The following table covers 12 crystals that contain mercury. Their band gaps are not measured values but results of G0W0@PBE calculations that I carried out with ABINIT 10.8.3. All structures had first been relaxed using PBEsol. Unlike the other columns, the mean atomic mass was not calculated but derived from the formula of each crystal.

| crystal | structure | mean atomic mass (u) | band gap (eV) |
|---|---|---|---|
| Cd2HgS3 | P3m1 | 86.93 | 0.97 |
| Mg2HgTe2Se | P3m1 | 97.23 | 0.89 |
| HgTe | P3_121 | 164.09 | 0.70 |
| HgPb2SeS2 | P3m1 | 126.35 | 0.60 |
| HgTe | P3_221 | 164.09 | 0.72 |
| CdHgPBr | Pmm2 | 105.97 | 1.85 |
| MgHg2S3 | P3m1 | 86.94 | 0.77 |
| HgF2 | rutile | 79.53 | 3.69 |
| MgHgTeSe | Pmm2 | 107.87 | 0.99 |
| HgF2 | fluorite | 79.53 | 2.51 |
| ZnHgS2 | P3m1 | 82.52 | 1.06 |
| HgPbSe2 | P3m1 | 141.43 | 0.68 |

At 3.69 eV, the band gap of HgF2 (rutile) is the largest in the set. The smallest band gap belongs to HgPb2SeS2, with 0.60 eV. Where one crystal has a higher mean atomic mass than another, its band gap is in most cases smaller. The tendency does not hold for CdHgPBr and Cd2HgS3. The mean atomic mass is 105.97 u for CdHgPBr and 86.93 u for Cd2HgS3, so it is higher for CdHgPBr, whereas the band gap of CdHgPBr (1.85 eV) is larger than that of Cd2HgS3 (0.97 eV).